Computed band gap and volume per atom of crystals of space group C2/c that contain oxygen

For 13 crystals of space group C2/c that contain oxygen we compute the band gap and volume per atom with PBEsol in VASP 6.6.1. The table gives the values. The mean atomic mass does not come from the calculations. It follows from the formula.

\begin{tabular}{lrrr}
\hline
crystal & band gap (eV) & volume per atom (Å³) & mean atomic mass (u) \\
\hline
Li2TiO3 & 2.5 & 8.5 & 18.29 \\
CaZnSi2O6 & 4.1 & 11.1 & 25.76 \\
V2O5 & 1.3 & 10.1 & 25.98 \\
MgTi2ZnO6 & 3.5 & 12.2 & 28.14 \\
Ca2TeO5 & 2.5 & 12.8 & 35.97 \\
ZnGeO3 & 1.8 & 11.2 & 37.20 \\
NaTiAgO3 & 0.9 & 13.2 & 37.79 \\
Nb2O5 & 2.6 & 12.0 & 37.97 \\
La2SO6 & 4.8 & 13.4 & 45.10 \\
Zn2Te3O8 & 3.2 & 14.5 & 49.35 \\
AlAuO3 & 1.3 & 11.3 & 54.39 \\
Ta2O5 & 3.1 & 12.0 & 63.13 \\
Ba2ZnO3 & 2.9 & 17.0 & 64.67 \\
\hline
\end{tabular}

Crystals with a larger volume per atom mostly have a higher mean atomic mass as well. Ca2TeO5 departs from this tendency. Its volume per atom is larger than that of AlAuO3 (12.8 Å³ against 11.3 Å³), but its mean atomic mass is lower (35.97 u against 54.39 u). The volume per atom spans from 8.5 Å³ for Li2TiO3 to 17.0 Å³ for Ba2ZnO3. The volume per atom barely separates MgTi2ZnO6 (12.2 Å³) from Ta2O5 (12.0 Å³), while the mean atomic mass does: 28.14 u against 63.13 u.